**Density of states near the Fermi level and distance to the site's neighbours for a set of point defects in crystals that contain carbon: calculated values**

Listed below are 11 point defects in crystals that contain carbon together with their density of states near the Fermi level and distance to the site's neighbours. Each value is the result of a PBEsol calculation performed in VASP.

| crystal | crystal structure | defect | DOS within 0.4 eV of the Fermi level (states/eV per atom) | mean distance to neighbours (Å) |
|---|---|---|---|---|
| Zr2Hf2CN3 | R-3m | Ta-doped, cell of 32 atoms | 0.275 | 2.234 |
| Hf2CN | P4/mmm | 25% B | 0.227 | 2.298 |
| Ti3VC2N2 | R3m | 25% S | 0.458 | 2.494 |
| Nb2CN | P-3m1 | Bi-doped, +2% biaxial strain in the (0001) plane, cell of 36 atoms | 0.378 | 2.416 |
| Hf4CN3 | Cmmm | Mo-doped, cell of 32 atoms | 0.260 | 2.266 |
| Si4GeC | Pm | Sb-doped, cell of 36 atoms | 0.216 | 2.250 |
| ScZr2CN2 | P3m1 | 25% Nb | 0.245 | 2.233 |
| Ti2GeC | P6_3/mmc | 12.5% Al | 0.391 | 2.907 |
| ZrWC2 | P-6m2 | 11.1% Hf | 0.583 | 2.345 |
| TaNbCN | P-6 | 11.1% P | 0.280 | 2.390 |
| ZrNb3C4 | R-3m | 25% P | 0.408 | 2.610 |

A larger distance to the site's neighbours mostly goes together with a higher density of states near the Fermi level in this table. Not every pair follows the trend, however. Hf2CN with 25% B has a larger distance to the site's neighbours than Ta-doped Zr2Hf2CN3, with 2.298 Å compared with 2.234 Å, but its density of states near the Fermi level of 0.227 states/eV per atom is lower than the 0.275 states/eV per atom of Ta-doped Zr2Hf2CN3.

The tendency likewise fails for Ti2GeC with 12.5% Al relative to ZrWC2 with 11.1% Hf. With values of 2.907 Å and 2.345 Å, the distance to the site's neighbours of Ti2GeC with 12.5% Al is larger, whereas its density of states near the Fermi level (0.391 states/eV per atom) is lower than that of ZrWC2 with 11.1% Hf (0.583 states/eV per atom). The 3 crystals that contain hafnium have a mean density of states near the Fermi level of 0.254 states/eV per atom, compared with 0.370 states/eV per atom for the remaining ones.